**Calculated distance to the site's neighbours and change in volume per atom for molybdenum-doped crystals**

We calculated distance to the site's neighbours and change in volume per atom for 10 molybdenum-doped crystals with PBEsol in VASP, and the results are collected in the table below.

```json
[
  {"crystal": "TaRe2", "crystal structure": "I4/mmm", "defect": "Mo-doped, cell of 27 atoms", "mean distance to neighbours (Å)": 2.729, "change in volume (%)": 0.137},
  {"crystal": "TaBO4", "crystal structure": "I4_1/amd", "defect": "Mo-doped, cell of 36 atoms", "mean distance to neighbours (Å)": 2.054, "change in volume (%)": -0.094},
  {"crystal": "TaAl3", "crystal structure": "I4/mmm", "defect": "Mo-doped, cell of 36 atoms", "mean distance to neighbours (Å)": 2.798, "change in volume (%)": -0.576},
  {"crystal": "AlCo", "crystal structure": "CsCl type", "defect": "Mo-doped, cell of 32 atoms", "mean distance to neighbours (Å)": 2.443, "change in volume (%)": 1.407},
  {"crystal": "MnB2", "crystal structure": "P6/mmm", "defect": "Mo-doped, cell of 24 atoms", "mean distance to neighbours (Å)": 2.307, "change in volume (%)": 2.727},
  {"crystal": "Hf2TiC3", "crystal structure": "P-3m1", "defect": "Mo-doped, cell of 24 atoms", "mean distance to neighbours (Å)": 2.197, "change in volume (%)": -0.203},
  {"crystal": "MgCr5Se8", "crystal structure": "F-43m", "defect": "Mo-doped, cell of 28 atoms", "mean distance to neighbours (Å)": 2.455, "change in volume (%)": 1.046},
  {"crystal": "AlP", "crystal structure": "zinc blende", "defect": "Mo-doped, cell of 54 atoms", "mean distance to neighbours (Å)": 2.355, "change in volume (%)": 0.019},
  {"crystal": "WSi2", "crystal structure": "I4/mmm", "defect": "Mo-doped, −1.2% biaxial strain in the (001) plane, cell of 27 atoms", "mean distance to neighbours (Å)": 2.594, "change in volume (%)": 0.000},
  {"crystal": "HfWO5", "crystal structure": "Pmma", "defect": "Mo-doped, cell of 28 atoms", "mean distance to neighbours (Å)": 1.899, "change in volume (%)": -0.278}
]
```

We could not find any clear link between distance to the site's neighbours and change in volume per atom in these results. For distance to the site's neighbours, the range runs from 1.899 Å for Mo-doped HfWO5 up to 2.798 Å for Mo-doped TaAl3.